Results for films with (001) faces: density of states near the Fermi level and work function

Here we collect density of states near the Fermi level and work function of 10 films with (001) faces, each value calculated with rVV10 using VASP 6.6.1. The structures come from an earlier relaxation with PBEsol, a different method from the one used here.

| crystal | crystal structure | film | DOS within 0.2 eV of the Fermi level (states/eV per atom) | work function (eV) |
|---|---|---|---|---|
| Pd(001) | fcc | 21.3 Å | 2.146 | 5.401 |
| Ta(001) | bcc | 11.5 Å | 1.019 | 4.160 |
| NiSi(001) | Pmmn | 14.0 Å | 0.396 | 4.624 |
| W2MoSi6(001) | Fmmm | 20.4 Å | 0.325 | 4.458 |
| Ag(001) | fcc | 12.2 Å | 0.270 | 4.549 |
| Co(001) | – | 10 Å, Co at the surface | 1.116 | 4.941 |
| GaAu(001) | Pnma | 12.7 Å | 0.346 | 4.501 |
| ZrC(001) | rock salt | 9.3 Å | 0.154 | 4.095 |
| FeGe(001) | P2_13 | 9.2 Å | 0.992 | 4.566 |
| MoSi2(001) | I4/mmm | 7.8 Å | 0.471 | 4.558 |

Pd(001) has the largest work function in the table, at 5.401 eV, and ZrC(001) the smallest, at 4.095 eV. The work function and the density of states near the Fermi level tend to rise together here: a larger work function usually comes with a higher density of states near the Fermi level. NiSi(001) and Ta(001) do not fit the tendency. With the larger work function (4.624 eV against 4.160 eV), NiSi(001) still has the lower density of states near the Fermi level (0.396 states/eV per atom against 1.019 states/eV per atom).